# The formation energies of crystals that contain yttrium

Using PBEsol in SIESTA, we obtain the formation energies of 16 crystals that contain yttrium. The table below lists the results. We take the mean atomic mass directly from the formula rather than from the calculations.

```
crystal    structure  formation energy (eV/atom)  mean atomic mass (u)
YInPt2Bi      P4/nmm                     -0.4601                 160.6
YAlS3            R32                     -1.5818                  42.4
YScAlN3         C2/c                     -1.8006                  33.8
Y3GaN4          P3m1                     -1.4875                  49.1
YAgSO           P3m1                     -1.5621                  61.2
YNb6Sn6       P6/mmm                     -0.3509                 104.5
YCdPt2P       P4/nmm                     -0.6350                 124.5
LaYSi2O7          C2                     -3.2721                  36.0
KYCuO3          Imm2                     -2.0879                  39.9
YScAlN3         P3m1                     -1.8757                  33.8
Y2AlN3            R3                     -1.6544                  41.1
YAlO3            R32                     -3.2355                  32.8
LuYMg6        P4/mmm                     -0.0399                  51.2
Y2Sc4GaN7       I4mm                     -1.8991                  37.5
Y2PBr3        P4/mmm                     -1.7138                  74.7
YSc4N5          Immm                     -2.2567                  33.9
```

The formation energy is highest for LuYMg6, at -0.0399 eV/atom, and lowest for LaYSi2O7, at -3.2721 eV/atom. In most cases, a crystal with a higher formation energy also has a higher mean atomic mass. An exception is YScAlN3 (C2/c): its formation energy of -1.8006 eV/atom is higher than that of KYCuO3 (-2.0879 eV/atom), while its mean atomic mass of 33.8 u is lower than that of KYCuO3 (39.9 u). The 4 crystals that contain oxygen have a mean formation energy of -2.5394 eV/atom, the others a mean of -1.3130 eV/atom.